All entries in the table come from PET-OMat-S calculations in UPET and give the outward shift of the neighbours and defect formation energy of 19 point defects in crystals that contain iron.

| crystal | crystal structure | defect | mean outward shift of neighbours (Å) | defect formation energy (eV) |
|---|---|---|---|---|
| FeNi6Pt | P4/mmm | Pt-on-Ni antisite (next to 4 Fe and 8 Ni), cell of 32 atoms | 0.1 | −0.2 |
| FePTe3 | – | P-on-Te antisite, sheet, cell of 30 atoms | −0.1 | −0.1 |
| FeCo2Ni4Pt | P-4m2 | Pt-on-Fe antisite, cell of 32 atoms | 0.0 | 0.0 |
| Fe2Co3Cu3 | P4mm | Fe-on-Cu antisite (next to 2 Co, 6 Cu and 4 Fe), cell of 32 atoms | 0.0 | 0.0 |
| FeCoNi | I4mm | Co-on-Fe antisite, cell of 27 atoms | 0.0 | 0.0 |
| FeRuS4 | P2/m | Fe-on-Ru antisite, +1.5% biaxial strain in the (010) plane, cell of 24 atoms | −0.1 | 0.0 |
| Fe3CoB2 | Fmm2 | Co-on-Fe antisite (next to 4 B, 4 Co and 7 Fe), cell of 36 atoms | 0.0 | 0.1 |
| TaFe2 | cubic Laves | Fe-on-Ta antisite, cell of 24 atoms | 0.0 | 0.1 |
| Al2Fe3Mo3C2 | P-4m2 | Al-on-Mo antisite (site 1 of 2), cell of 30 atoms | −0.1 | 0.2 |
| Fe4Co | I4/m | Fe-on-Co antisite, cell of 25 atoms | 0.0 | 0.2 |
| FeSiAs | half-Heusler | As-on-Si antisite, cell of 24 atoms | 0.0 | 0.4 |
| FeTe2 | Pnnm | Fe vacancy, cell of 23 atoms | 0.0 | 1.0 |
| Fe6AuPt | P4/mmm | Fe vacancy (next to 8 Fe and 4 Pt), cell of 31 atoms | 0.0 | 1.4 |
| Fe3P | I-4 | P-on-Fe antisite (next to 12 Fe and 2 P), cell of 32 atoms | 0.0 | 1.8 |
| CsFeSe2 | Immm | Se vacancy (2-fold site), cell of 31 atoms | 0.2 | 1.8 |
| FeCo3 | P4/mmm | Fe vacancy, cell of 31 atoms | −0.1 | 1.8 |
| BaAl9Fe2 | P6/mmm | Al vacancy (2-fold site), cell of 23 atoms | −0.1 | 2.5 |
| Y2Al4FeGe2 | I4/mmm | Y vacancy, cell of 35 atoms | 0.0 | 3.3 |
| Cs2CdFeC6N6 | Fm-3m | C-on-N antisite, cell of 32 atoms | 0.0 | 3.7 |

The Pt-on-Ni antisite in FeNi6Pt sits at the bottom of the defect formation energy range with −0.2 eV, and the C-on-N antisite in Cs2CdFeC6N6 at the top with 3.7 eV. The values of outward shift of the neighbours scatter without a clear dependence on defect formation energy. The mean defect formation energy is 2.0 eV among the 3 crystals that contain aluminium and 0.8 eV among the rest. The defects are neutral, and their energies refer to atoms exchanged with the pure elements.